**Values of formation energy and mean nearest-neighbour distance in crystals of space group I4/mmm**

For 14 crystals of space group I4/mmm, the table reports the formation energy and mean nearest-neighbour distance as calculated with PBEsol in VASP.

| crystal | formation energy (eV/atom) | mean nearest-neighbour distance (Å) |
|---|---|---|
| AgPt2BiO4 | −0.37 | 2.05 |
| In2CuO4 | −1.16 | 2.06 |
| MgPb2H6 | 0.28 | 2.09 |
| CaLa2Cu2O6 | −2.40 | 2.10 |
| K2SrNb2O7 | −2.75 | 2.14 |
| Zr4TiO10 | −3.38 | 2.17 |
| Li4I2O | −1.59 | 2.21 |
| Lu2CuS4 | −1.24 | 2.40 |
| Al6CoNi2 | −0.39 | 2.43 |
| Zn4PbS5 | −0.43 | 2.45 |
| Ni4Ru5 | 0.12 | 2.57 |
| Ca4CI4 | −1.08 | 2.90 |
| Sn3Se2S | −0.44 | 2.91 |
| In2CuSn2 | 0.04 | 2.97 |

The mean nearest-neighbour distance and the formation energy show no clear relation in this table.